## Table of net spin moment per atom and formation energy for crystals that contain tantalum

Listed here are 9 crystals that contain tantalum with their net spin moment per atom and formation energy. The values come from calculations with PBE+U, run in VASP. Only the formula is needed for the mean atomic mass, which is therefore not a result of the calculations.

```json
[
  {"crystal": "Eu5Ta4O15", "structure": "P-3m1", "mean atomic mass (u)": 71.8, "net moment per atom (μB)": 1.458, "formation energy (eV/atom)": -3.44},
  {"crystal": "ZrTa2NiO8", "structure": "P2", "mean atomic mass (u)": 53.3, "net moment per atom (μB)": 0.167, "formation energy (eV/atom)": -3.15},
  {"crystal": "TaVO4", "structure": "I4_1md", "mean atomic mass (u)": 49.3, "net moment per atom (μB)": 0.333, "formation energy (eV/atom)": -3.05},
  {"crystal": "K2Ta4Cr2O13", "structure": "C2/m", "mean atomic mass (u)": 53.0, "net moment per atom (μB)": 0.381, "formation energy (eV/atom)": -2.93},
  {"crystal": "CaTa2Mn2O9", "structure": "Cmc2_1", "mean atomic mass (u)": 46.8, "net moment per atom (μB)": 0.571, "formation energy (eV/atom)": -2.88},
  {"crystal": "Rb2Ta4Ni2O13", "structure": "C2/m", "mean atomic mass (u)": 58.1, "net moment per atom (μB)": 0.190, "formation energy (eV/atom)": -2.81},
  {"crystal": "BaTa2Fe2O9", "structure": "I4/mmm", "mean atomic mass (u)": 53.9, "net moment per atom (μB)": 0.000, "formation energy (eV/atom)": -2.78},
  {"crystal": "RbTaV3O9", "structure": "Pmn2_1", "mean atomic mass (u)": 40.2, "net moment per atom (μB)": 0.214, "formation energy (eV/atom)": -2.70},
  {"crystal": "Na2TaCr3O8", "structure": "R-3m", "mean atomic mass (u)": 36.5, "net moment per atom (μB)": 0.643, "formation energy (eV/atom)": -2.53}
]
```

The mean atomic mass gives little guide to the net spin moment per atom here.